Table 1 lists the formation energy and maximum atomic spin moment of 9 crystals of space group P-4m2, calculated at the PBE level with VASP. It should be kept in mind that calculations of this kind say nothing about whether all of these crystals can be made. Several exist only on paper.

| crystal | formation energy (eV/atom) | max. spin moment of an atom (μB) |
|---|---|---|
| Fe2Ni3Au3 | 0.09 | 3.1 |
| MnFeNi4Pd2 | −0.10 | 3.6 |
| LuYNi8B8 | −0.45 | 0.0 |
| V4Ni3P8 | −0.49 | 0.0 |
| Hf4Ni3Sb2As6 | −0.56 | 0.0 |
| Hf4Ni3As8 | −0.67 | 0.0 |
| Li2VS2 | −0.95 | 2.4 |
| LaGdPt2Bi2 | −1.02 | 6.8 |
| Ta2MoSiO8 | −2.03 | 1.8 |

The formation energy and the maximum atomic spin moment do not appear to be related in any systematic way here. A mean maximum atomic spin moment of 1.1 μB is found for the 6 crystals that contain nickel, and one of 3.7 μB for all others.